Calculations with PySCF at the LDA level yielded the minimum direct gap and effective hole mass reported below for 7 crystals that contain tellurium. The geometries were taken from earlier relaxations performed with r2SCAN+rVV10. These calculations do not establish that all of the crystals can be made. Some of them exist only on paper.

\begin{tabular}{lrrr}
\hline
crystal & structure & minimum direct gap (eV) & hole mass (mₑ) \\
\hline
MoTe2 & P6\_3/mmc & 0.994 & 1.31 \\
Mo4Te4Se3S & Pm & 0.974 & 1.06 \\
MoTeSe & P6\_3mc & 1.230 & 1.03 \\
Ge4TeSe3 & Pm & 0.760 & 0.34 \\
Pb4Bi4Te5Se5 & Pm & 0.528 & 0.22 \\
GeBi3SbTe7 & P3m1 & 0.410 & 0.12 \\
Ge4Te3Se & Pmc2\_1 & 0.394 & 0.11 \\
\hline
\end{tabular}

The largest effective hole mass in the table is found for MoTe2, at 1.31 mₑ, and the smallest for Ge4Te3Se, at 0.11 mₑ. A larger minimum direct gap is mostly found in crystals whose effective hole mass is also larger. Not all pairs follow the trend. For MoTe2, the effective hole mass is larger than for MoTeSe (1.31 mₑ against 1.03 mₑ), while the minimum direct gap of MoTe2 (0.994 eV) is smaller than that of MoTeSe (1.230 eV). For the 3 crystals that contain molybdenum, the mean effective hole mass amounts to 1.13 mₑ, whereas the other crystals have a mean of 0.20 mₑ.